Table of density and band gap for crystals of space group Fm-3m that contain tin

The following table reports calculated density and band gap for 12 crystals of space group Fm-3m that contain tin. The calculations were made with rSCAN, and VASP was used throughout.

| crystal | density (g/cm³) | band gap (eV) |
|---|---|---|
| Fe3Sn | 8.7 | 0.000 |
| Ge3Sn | 6.7 | 0.000 |
| Cs2SnI6 | 4.6 | 0.418 |
| Mg2ZrSnO6 | 4.5 | 1.596 |
| Cs2SnBr6 | 4.4 | 1.796 |
| NaLaSn2O6 | 6.3 | 2.514 |
| ZrSnPb2O6 | 8.6 | 3.026 |
| Cs2SnCl6 | 3.5 | 3.176 |
| Ba2TiSnO6 | 6.7 | 3.349 |
| Sr2TiSnO6 | 5.7 | 3.507 |
| Ca2ZrSnO6 | 4.8 | 4.532 |
| Ba2ZrSnO6 | 6.7 | 4.772 |

For the crystals listed, knowledge of the density gives little indication of the band gap. The highest density in the table belongs to Fe3Sn (8.7 g/cm³). The lowest is that of Cs2SnCl6 (3.5 g/cm³).